Ran 7 carbon vacancies in UPET with PET-OMat-S. The table lists the resulting maximum shift of a host atom, outward shift of the neighbours and defect formation energy.

| crystal | crystal structure | defect | max. shift of a host atom (Å) | mean outward shift of neighbours (Å) | defect formation energy (eV) |
|---|---|---|---|---|---|
| TiTaNbC3 | I4mm | C vacancy (next to 1 Nb, 1 Ta and 4 Ti), cell of 29 atoms | 0.2 | 0.12 | 0.5 |
| Zr3Ta2C5 | R-3m | C vacancy (site 2 of 3), cell of 29 atoms | 0.1 | 0.11 | 0.8 |
| ZrHfC2 | P4/mmm | C vacancy (next to 4 Hf and 2 Zr), cell of 31 atoms | 0.1 | 0.09 | 1.2 |
| Zr2Hf3C2N3 | Cm | C vacancy (next to 5 Hf and 1 Zr), cell of 29 atoms | 0.1 | 0.08 | 2.1 |
| ZrC | rock salt | C vacancy, cell of 31 atoms | 0.1 | 0.08 | -0.7 |
| TaW2C3 | P-6m2 | C vacancy (next to 6 W), cell of 23 atoms | 0.0 | 0.02 | 2.7 |
| Si4GeSn2C5 | P3m1 | C vacancy (site 2 of 5), cell of 35 atoms | 0.9 | -0.16 | 3.8 |

The defect formation energy of the C vacancy in Si4GeSn2C5 is the highest here, 3.8 eV. That of the C vacancy in ZrC is the lowest, -0.7 eV. Crystals with a higher defect formation energy mostly have a smaller outward shift of the neighbours. Not without exceptions.

The C vacancy in Zr3Ta2C5 and the C vacancy in ZrC go against this. Defect formation energy: 0.8 eV for the C vacancy in Zr3Ta2C5, -0.7 eV for the C vacancy in ZrC. Outward shift of the neighbours: 0.11 Å for the C vacancy in Zr3Ta2C5, 0.08 Å for the C vacancy in ZrC. So the C vacancy in Zr3Ta2C5 has the higher defect formation energy but the larger outward shift of the neighbours. The 4 crystals that contain zirconium average 0.9 eV in defect formation energy. The others average 2.3 eV.

Only neutral defects are considered. Atoms are exchanged with the pure elements.